Density of states near the Fermi level and change in volume per atom of point defects in crystals that contain titanium

In this example we look at 15 point defects in crystals that contain titanium. For each of them the table gives the density of states near the Fermi level and change in volume per atom, all calculated with PBE using VASP.

```
crystal      crystal structure                      defect  DOS within 0.4 eV of the Fermi level (states/eV per atom)  change in volume (%)
Hf3TiN4                   R-3m                       25% C                                                       0.31                  2.04
TiAs                  P6_3/mmc  Sn-doped, cell of 32 atoms                                                       0.57                  1.38
TiTaW2Si4                 Pmm2                    6.25% Zn                                                       0.48                  0.07
Ba2TiNbO6               P4/mmm  Mg-doped, cell of 40 atoms                                                       0.13                  1.11
HfTiSiC                 Pmc2_1   B-doped, cell of 32 atoms                                                       0.36                  0.53
TiCu4W                   F-43m                    12.5% Ta                                                       1.11                  0.47
Ti3Rh5                    Pbam                    16.7% Hf                                                       0.53                  1.95
TiSi2                     Cmcm                      25% Ge                                                       0.32                  3.62
TiH2                  fluorite   O-doped, cell of 24 atoms                                                       0.45                  3.34
TiTaNb2C4                 P2/m                      25% Hf                                                       0.33                  1.40
Ti3Nb3Al2C4              P-3m1                    16.7% Sc                                                       0.32                  1.35
ZrTi2N3                  P-3m1  Nb-doped, cell of 24 atoms                                                       0.39                  0.95
TiTaNbAl9                 Fmm2  Ga-doped, cell of 36 atoms                                                       0.27                  0.03
TiSi                      Pnma                    6.25% Sc                                                       0.44                  1.22
Hf5TiN6                  P-3m1                     4.17% C                                                       0.32                  0.31
```

Reading down the column, we find that the change in volume per atom is largest for TiSi2 with 25% Ge, at 3.62 %, and smallest for Ga-doped TiTaNbAl9, at 0.03 %. Knowing the change in volume per atom of a crystal in this table does not tell us much about its density of states near the Fermi level, since the two show no clear relation here. If we separate the crystals that contain tantalum from the others, we find a mean change in volume per atom of 0.50 % for these 3 and 1.52 % for the remaining ones.